**Results for point defects in crystals that contain niobium: defect formation energy, outward shift of the neighbours and maximum shift of a host atom**

The table lists the defect formation energy, outward shift of the neighbours and maximum shift of a host atom of 7 point defects in crystals that contain niobium, calculated with MACE-MPA-0 in MACE.

| crystal | crystal structure | defect | defect formation energy (eV) | mean outward shift of neighbours (Å) | max. shift of a host atom (Å) |
|---|---|---|---|---|---|
| NbCrW2P2 | P4mm | W-on-Nb antisite, cell of 24 atoms | 0.8 | -0.01 | 0.0 |
| Ti3NbN4 | P4/mmm | N vacancy (next to 4 Nb and 2 Ti), cell of 31 atoms | 1.2 | -0.02 | 0.0 |
| NbRu3 | Cu3Au type | Ru-on-Nb antisite, cell of 32 atoms | 1.1 | -0.06 | 0.1 |
| HfNbC2 | R-3m | Nb vacancy, cell of 27 atoms | 6.0 | 0.09 | 0.1 |
| Nb2WSi3C6 | P3m1 | Nb-on-W antisite, cell of 48 atoms | -0.8 | 0.08 | 0.2 |
| BaNb2PbO6 | P4/mmm | O vacancy (2-fold site), cell of 39 atoms | 3.9 | 0.00 | 0.3 |
| ZrHfNb2O8 | P422 | Nb vacancy, cell of 23 atoms | 2.6 | 0.56 | 0.6 |

On the whole, the outward shift of the neighbours is larger where the maximum shift of a host atom is larger, although the tendency is not strict. An exception is seen for the Ru-on-Nb antisite in NbRu3 and the W-on-Nb antisite in NbCrW2P2: the Ru-on-Nb antisite in NbRu3 has the larger maximum shift of a host atom of the two (0.1 Å against 0.0 Å), yet its outward shift of the neighbours is smaller (-0.06 Å against -0.01 Å).

All defects are taken as neutral. Their energies refer to exchange of atoms with the pure elements.